**Calculated change in volume per atom and distance to the site's neighbours for point defects in crystals that contain tungsten**

The change in volume per atom and distance to the site's neighbours of 9 point defects in crystals that contain tungsten are tabulated below. I obtained them from calculations with CHGNet 0.3.0, carried out in the chgnet package.

| crystal | crystal structure | defect | change in volume (%) | mean distance to neighbours (Å) |
|---|---|---|---|---|
| W | bcc | 6.25% Co | -1.250 | 2.712 |
| RuWO4 | Cmmm | 12.5% N, −2% biaxial strain in the (010) plane | -0.328 | 1.894 |
| Mn2WSn | Heusler | 25% Ti | 0.157 | 2.674 |
| CrWN2 | Pmm2 | 12.5% Ta | 0.659 | 2.181 |
| W2MoN3 | Amm2 | 6.67% P, +1% biaxial strain in the (001) plane | 1.823 | 2.350 |
| WMo3N4 | P-3m1 | Bi-doped, cell of 32 atoms | 1.879 | 2.377 |
| WB2 | P6_3/mmc | Al-doped, cell of 48 atoms | 2.727 | 1.956 |
| NbAl10W | P312 | 10% Cd | 4.488 | 2.919 |
| WN | WC type | 12.5% Sb | 6.769 | 2.489 |

NbAl10W with 10% Cd has the largest distance to the site's neighbours in the table, at 2.919 Å, and RuWO4 with 12.5% N the smallest distance to the site's neighbours, at 1.894 Å. Knowing the distance to the site's neighbours of a crystal in this set tells me little about its change in volume per atom.